For 18 films that contain bromine we calculated the band gap and surface energy with PBE, running CP2K, and the results are summarised below.

```
crystal           crystal structure    film  band gap (eV)  surface energy (J/m²)
K5Br2Cl3(100)                  C2/m   6.6 Å          3.080                  0.391
K2PtBr6(111)                  Fm-3m  18.3 Å          1.264                  0.056
KSn2AsBr2(11-20)              P-6m2   4.2 Å          1.228                  0.169
Ti2BrN(11-20)                 P-6m2   6.2 Å          0.000                  0.427
Ag3BrCl2(100)                  Immm   4.0 Å          2.044                  0.095
MoSBr(001)                    F-43m  15.1 Å          0.523                  0.295
Cs2BrCl(10-10)                 R-3m   7.4 Å          3.598                  0.216
K2BrCl(11-20)                  R-3m   4.6 Å          4.205                  0.207
Na2BrF(110)                  P4/mmm  14.0 Å          4.339                 −0.069
Ag2BrCl(11-20)                 R-3m   4.1 Å          2.868                  0.097
SrBrF(100)                   P4/nmm  10.4 Å          4.167                  0.452
CsTlBrCl(110)                  P4mm   3.4 Å          3.198                  0.098
Ti2PBr(11-20)                 P-6m2   6.7 Å          0.000                  0.894
NaAgBrCl(11-20)                 R3m   4.1 Å          3.146                  0.179
PbSbBrO2(100)                  I4mm   7.9 Å          1.867                  0.354
Nb4PBr(110)                    P4mm   9.5 Å          0.000                  1.038
CuAgBr2(11-20)                  R3m   8.4 Å          0.846                  0.024
ZrBrCl(100)                  P4/nmm   7.0 Å          0.000                  0.078
```

Across these crystals, the surface energy shows no clear trend with the band gap.